Point defects in crystals that contain scandium: distance to the site's neighbours and density of states near the Fermi level

Here are the calculated distance to the site's neighbours and density of states near the Fermi level of 7 point defects in crystals that contain scandium. Method: PBEsol, run in VASP.

| crystal | crystal structure | defect | mean distance to neighbours (Å) | DOS within 0.4 eV of the Fermi level (states/eV per atom) |
|---|---|---|---|---|
| Sc2BC2 | I4/mmm | Zr-doped, cell of 25 atoms | 2.3111 | 0.339 |
| ThSc3As4 | Pm-3m | 25% Sn | 2.8552 | 0.314 |
| ScTaCO | P-6m2 | B-doped, cell of 32 atoms | 2.2239 | 0.234 |
| ScHf5 | P-62m | Zr-doped, cell of 36 atoms | 3.1379 | 0.837 |
| LaScAl4 | Pmma | Si-doped, cell of 24 atoms | 2.7048 | 0.539 |
| ScAl2 | cubic Laves | Hf-doped, cell of 24 atoms | 3.1327 | 0.527 |
| YSc4N5 | I4/mmm | 20% O | 2.3335 | 0.133 |

Zr-doped ScHf5 has the largest distance to the site's neighbours, at 3.1379 Å. B-doped ScTaCO has the smallest distance to the site's neighbours, at 2.2239 Å. The distance to the site's neighbours and the density of states near the Fermi level mostly go together: a larger distance to the site's neighbours usually means a higher density of states near the Fermi level. Compare ThSc3As4 with 25% Sn and Zr-doped Sc2BC2. ThSc3As4 with 25% Sn has a larger distance to the site's neighbours (2.8552 Å, against 2.3111 Å for Zr-doped Sc2BC2), but a lower density of states near the Fermi level (0.314 states/eV per atom, against 0.339 states/eV per atom).